Static permittivity and volume per atom for a set of crystals of two elements

We calculated the static permittivity and volume per atom for 7 crystals of two elements using r2SCAN in the unnamed plane-wave code, and the results are gathered in the table. The mean atomic mass is not a calculated result. It follows directly from the chemical formula.

```
crystal,static relative permittivity,mean atomic mass (u),volume per atom (Å³)
CN (Pnnm),6.5,13.0,6.15
GeSe2 (I-42d),9.3,76.9,28.20
ZnTe (wurtzite),10.2,96.5,28.58
CaCl2 (Pnma),12.9,37.0,23.21
ZrO2 (P2_1/c),20.1,41.1,11.80
BaO (NiAs type),23.4,76.7,20.54
ZrO2 (P4_2/mnm),34.3,41.1,12.86
```

If you sort the entries by static permittivity, the volume per atom does not follow any clear pattern. Among these crystals, 3 contain oxygen. Their mean static permittivity is 25.9, while the rest have a mean static permittivity of 9.7.